**Crystals that contain magnesium: bulk modulus, band gap and Young's modulus**

Below are 10 crystals that contain magnesium. For each one the table gives the bulk modulus, band gap and Young's modulus, as calculated with r2SCAN in the unnamed code.

| crystal | structure | bulk modulus (GPa) | band gap (eV) | Young's modulus (GPa) |
|---|---|---|---|---|
| MgHgO2 | R-3m | 107.32 | 2.4 | 81 |
| Mg2Cd3Se5 | I-4m2 | 50.59 | 1.8 | 44 |
| MgCd3Se2S2 | Cmm2 | 55.27 | 1.7 | 46 |
| Ca2Mg4Te5S | C2/m | 48.38 | 1.6 | 71 |
| MgZnSi2Sb2As2 | C2 | 59.39 | 0.8 | 82 |
| Li2MgAg | P4/mmm | 34.91 | 0.0 | 37 |
| La4MgZn3 | Im-3m | 44.08 | 0.0 | 63 |
| Li2MgHg | P4/mmm | 33.42 | 0.0 | 49 |
| Mg7Zn | P-6m2 | 42.40 | 0.0 | 59 |
| LaMg | CsCl type | 34.23 | 0.0 | 51 |

Crystals with a larger band gap tend to have a higher bulk modulus as well, though there are exceptions. Exceptions exist. Take Mg2Cd3Se5: its band gap, 1.8 eV, is larger than that of MgZnSi2Sb2As2, 0.8 eV. Yet its bulk modulus, 50.59 GPa, is lower than that of MgZnSi2Sb2As2, 59.39 GPa.